**A survey of elastic constant C44, Young's modulus and elastic constant C12 in crystals of two elements**

What follows is a table of 9 crystals of two elements, each given with its elastic constant C44, Young's modulus and elastic constant C12. None of these figures was measured: they come from calculations with PBE+D3, carried out in VASP.

| crystal | structure | C44 (GPa) | Young's modulus (GPa) | C12 (GPa) |
|---|---|---|---|---|
| AlAs | zinc blende | 52.4 | 101.12 | 53 |
| SnC | zinc blende | 114.1 | 209.38 | 93 |
| InSb | zinc blende | 26.5 | 51.45 | 32 |
| Li3Pb | Fm-3m | 35.1 | 45.57 | 24 |
| BAs | zinc blende | 148.0 | 290.51 | 67 |
| ZnTe | wurtzite | 18.6 | 58.98 | 37 |
| GaSb | zinc blende | 37.8 | 73.92 | 35 |
| BN | zinc blende | 454.9 | 870.90 | 173 |
| GaAs | zinc blende | 53.2 | 102.64 | 46 |

The spread in Young's modulus is bounded by Li3Pb, at 45.57 GPa, and BN, at 870.90 GPa. Read row by row, the table suggests that the elastic constant C12 mostly follows the Young's modulus upward. The trend fails for BAs against SnC: BAs leads in Young's modulus (290.51 GPa against 209.38 GPa), but its elastic constant C12 is lower (67 GPa against 93 GPa). Replacing one element by its heavier neighbours in the same group does not move the Young's modulus in a single direction: BAs 290.51 GPa, AlAs 101.12 GPa, GaAs 102.64 GPa.